Below are the surface energy and mean nearest-neighbour distance of 10 films with (110) faces. They were calculated with EAM. The program was LAMMPS.

| crystal | crystal structure | film | surface energy (J/m²) | mean nearest-neighbour distance (Å) |
|---|---|---|---|---|
| W(110) | bcc | 17.9 Å | 2.306 | 2.6965 |
| NiPdPt2(110) | Pmmm | 6.7 Å | 2.073 | 2.6050 |
| Pd(110) | fcc | 4.1 Å | 1.481 | 2.5606 |
| FeCoPt2(110) | Pmmm | 8.7 Å | 2.459 | 2.5595 |
| Fe2NiCu(110) | P4/mmm | 7.1 Å | 1.603 | 2.4994 |
| CoCu2(110) | C2/m | 7.1 Å | 1.980 | 2.4668 |
| Al5CoNi4(110) | P4/m | 9.1 Å | 2.488 | 2.4409 |
| Fe4Ni(110) | I4/m | 13.3 Å | 1.782 | 2.4354 |
| FeCo(110) | CsCl type | 10.0 Å | 1.756 | 2.4333 |
| AlCo(110) | CsCl type | 9.9 Å | 2.837 | 2.4022 |

- Among these crystals, the mean nearest-neighbour distance is largest for W(110) (2.6965 Å). It is smallest for AlCo(110) (2.4022 Å).
- No clear link between the mean nearest-neighbour distance and the surface energy appears in this table.
- Al5CoNi4(110) and Fe4Ni(110) have nearly the same mean nearest-neighbour distance, 2.4409 Å and 2.4354 Å. Their surface energy differs clearly, with 2.488 J/m² against 1.782 J/m².